Below are 8 crystals that contain lead with their volume per atom and elastic constant C12. The values come from PET-MAD-S 1.6 calculations run in UPET 0.3.1.

| crystal | structure | volume per atom (Å³) | C12 (GPa) |
|---|---|---|---|
| SnPb3SeS3 | Pm-3m | 27.03 | 18.3 |
| GeSn2Pb | P-4m2 | 33.63 | 24.4 |
| Ga5GePb2 | P3m1 | 24.91 | 39.4 |
| PbZrO3 | cubic perovskite | 14.36 | 91.2 |
| HgSnPbSe3 | P3m1 | 26.83 | 55.4 |
| PbSe | rock salt | 29.60 | 15.4 |
| SiSn2Pb | P3m1 | 32.65 | 34.0 |
| OsPb | P2_13 | 18.94 | 94.8 |

Crystals with a larger volume per atom tend to have a lower elastic constant C12. Compare GeSn2Pb with PbSe. With 33.63 Å³ against 29.60 Å³, GeSn2Pb has the larger volume per atom. Its elastic constant C12, however, is higher, at 24.4 GPa against 15.4 GPa.